### A table of work function, mean nearest-neighbour distance and surface energy for films with (11-20) faces that contain bismuth

Here we summarize PBE calculations in GPAW of the work function, mean nearest-neighbour distance and surface energy for 8 films with (11-20) faces that contain bismuth.

\begin{tabular}{lrrrrr}
\hline
crystal & crystal structure & film & work function (eV) & mean nearest-neighbour distance (Å) & surface energy (J/m²) \\
\hline
Al2BiAs(11-20) & R3m & 6.4 Å & 4.75 & 2.55 & 0.469 \\
VMnBi2(11-20) & P-3m1 & 4.2 Å & 4.65 & 2.81 & 0.489 \\
Mn2BiSb(11-20) & P-6m2 & 6.3 Å & 4.24 & 2.75 & 0.860 \\
GaInBi2(11-20) & R-3m & 8.5 Å & 4.18 & 3.00 & 0.321 \\
MnBi(11-20) & NiAs type & 8.6 Å & 4.15 & 2.82 & 0.726 \\
Bi(11-20) & R-3m & 9.2 Å & 4.01 & 3.06 & 0.313 \\
In2Bi(11-20) & P6\_3/mmc & 11.0 Å & 3.99 & 3.23 & 0.302 \\
Ba2AgAuBi2(11-20) & P-6m2 & 7.5 Å & 3.56 & 3.03 & 0.556 \\
\hline
\end{tabular}

In general, crystals with a larger mean nearest-neighbour distance have a smaller work function, although the relation is only approximate. Compare VMnBi2(11-20) and Mn2BiSb(11-20). The mean nearest-neighbour distance is larger for VMnBi2(11-20) (2.81 Å against 2.75 Å), but the work function of VMnBi2(11-20) is larger (4.65 eV against 4.24 eV), contrary to the trend. In this table, In2Bi(11-20) has the largest mean nearest-neighbour distance, at 3.23 Å, and Al2BiAs(11-20) the smallest, at 2.55 Å.